The table lists the static permittivity, volume per atom and refractive index of 7 crystals of space group Immm, calculated with PBEsol in VASP.

| crystal | static relative permittivity | volume per atom (Å³) | long-wavelength refractive index |
|---|---|---|---|
| Zr3TiO8 | 71 | 12.129 | 2.40 |
| Y2InN3 | 46 | 13.766 | 3.06 |
| TiSi3O8 | 27 | 8.510 | 2.14 |
| Mg5Se4S | 17 | 19.636 | 2.53 |
| SiGeSn2O8 | 13 | 10.367 | 2.08 |
| LiC | 6 | 11.395 | 1.85 |
| Rb6TeSe2 | 6 | 44.541 | 1.86 |

- The largest volume per atom in the table is found for Rb6TeSe2 (44.541 Å³), the smallest for TiSi3O8 (8.510 Å³).
- Within this set of crystals, the refractive index cannot be inferred from the volume per atom, since no clear connection between the two is present.
- A mean volume per atom of 10.335 Å³ is obtained for the 3 crystals that contain oxygen, compared with 22.334 Å³ for the others.